The gap between filled and empty levels and maximum atomic spin moment of point defects in crystals that contain oxygen

Here we report calculated gap between filled and empty levels and maximum atomic spin moment for 11 point defects in crystals that contain oxygen. All values come from mBJ calculations run in VASP 6.6.1. Structural relaxation was carried out separately, with r2SCAN, ahead of these calculations.

```
crystal   crystal structure                                      defect  gap between filled and empty levels (eV)  max. spin moment of an atom (μB)
Al2O3                  R-3c                  Mn-doped, cell of 40 atoms                                       1.9                               3.5
YNbO4                  P2/c                  Mo-doped, cell of 24 atoms                                       1.3                               0.8
AlCuO2                 R-3m                  Au-doped, cell of 28 atoms                                       0.5                               0.8
ZrHfO4                P-4m2                Zr vacancy, cell of 47 atoms                                       3.4                               0.8
Si3GeO8                Cmmm  Si vacancy (site 1 of 2), cell of 23 atoms                                       0.0                               0.7
SnSiO4                 Cmmm                                     6.25% N                                       3.7                               0.7
Mg2Sn3O8             P6_3mc                  Au-doped, cell of 26 atoms                                       0.0                               0.6
LaVO4              I4_1/amd                                     12.5% N                                       2.6                               0.6
AlGaO3                  R32                                     16.7% F                                       0.6                               0.5
LaYNb2O8                 C2  Nb vacancy (site 2 of 2), cell of 23 atoms                                       1.9                               0.5
SiO2                 P3_221                                    16.7% Sb                                       2.0                               0.3
```

Comparing the maximum atomic spin moment with the gap between filled and empty levels, no clear trend emerges across these crystals.